This table covers 12 crystals that contain zirconium. Their densities of states near the Fermi level were calculated with MS2 using VASP 6.6.1. All structures were first relaxed with r2SCAN. The column of mean atomic masses is taken from the formulas and not from the calculations.

| crystal | mean atomic mass (u) | DOS within 0.2 eV of the Fermi level (states/eV per atom) |
|---|---|---|
| ZrTi2C3 (Immm) | 37 | 0.138 |
| Zr2HfSiN4 (Pmm2) | 56 | 0.213 |
| Zr2Hf3N5 (R-3m) | 79 | 0.322 |
| ZrHf2NbN4 (Cmmm) | 75 | 0.366 |
| ZrTe (NiAs type) | 109 | 0.382 |
| ZrHfTa2Si4 (Pmm2) | 93 | 0.390 |
| ZrWC (P3m1) | 96 | 0.435 |
| ZrHfW2Mo2 (Imm2) | 138 | 0.477 |
| ZrMo2N3 (Immm) | 54 | 0.477 |
| ZrTiVN3 (P3m1) | 39 | 0.497 |
| Zr2Si3Ge3C2 (R3m) | 51 | 0.533 |
| Zr2Ni (I4/mcm) | 80 | 1.022 |

Sorting the table by mean atomic mass does not bring the densities of states near the Fermi level into any clear order. Similar mean atomic mass does not imply similar density of states near the Fermi level: Zr2Hf3N5 (79 u, 0.322 states/eV per atom) and Zr2Ni (80 u, 1.022 states/eV per atom) show this.